Calculated defect formation energy and density of states near the Fermi level of nitrogen interstitials

The table lists the defect formation energy and density of states near the Fermi level of 12 nitrogen interstitials, calculated with r2SCAN in the unnamed plane-wave code.

```
crystal    crystal structure                            defect  defect formation energy (eV)  DOS within 0.4 eV of the Fermi level (states/eV per atom)
HfB2                  P6/mmm  N interstitial, cell of 55 atoms                          3.95                                                      0.113
Ag5Pb2O6               P-31m  N interstitial, cell of 27 atoms                          3.09                                                      0.141
WMo2C3                 P-6m2  N interstitial, cell of 25 atoms                          3.88                                                      0.175
In3Cu8Sn                 R3m  N interstitial, cell of 37 atoms                          2.36                                                      0.246
CoSi2               fluorite  N interstitial, cell of 49 atoms                          2.07                                                      0.251
ScAl3             Cu3Au type  N interstitial, cell of 33 atoms                         −0.60                                                      0.328
ZrHfTi2N4              I-4m2  N interstitial, cell of 33 atoms                          2.79                                                      0.361
Y3Pd4                    R-3  N interstitial, cell of 29 atoms                         −0.67                                                      0.444
CrMoCN                 P-6m2  N interstitial, cell of 33 atoms                          3.52                                                      0.446
Ti7TaC4                  R3m  N interstitial, cell of 25 atoms                         −4.26                                                      0.470
TiNbC                   P3m1  N interstitial, cell of 28 atoms                         −3.79                                                      0.567
Mo                       bcc  N interstitial, cell of 33 atoms                          0.61                                                      0.650
```

The defect formation energy is highest for the N interstitial in HfB2 and lowest for the N interstitial in Ti7TaC4. The density of states near the Fermi level mostly decreases as the defect formation energy increases, so a higher defect formation energy usually means a lower density of states near the Fermi level. The tendency does not hold for the N interstitial in CrMoCN and the N interstitial in CoSi2. Although the N interstitial in CrMoCN has a higher defect formation energy, 3.52 eV compared with 2.07 eV, its density of states near the Fermi level of 0.446 states/eV per atom is higher than the 0.251 states/eV per atom of the N interstitial in CoSi2. Only neutral defects are treated. The energies assume that atoms are exchanged with the pure elements.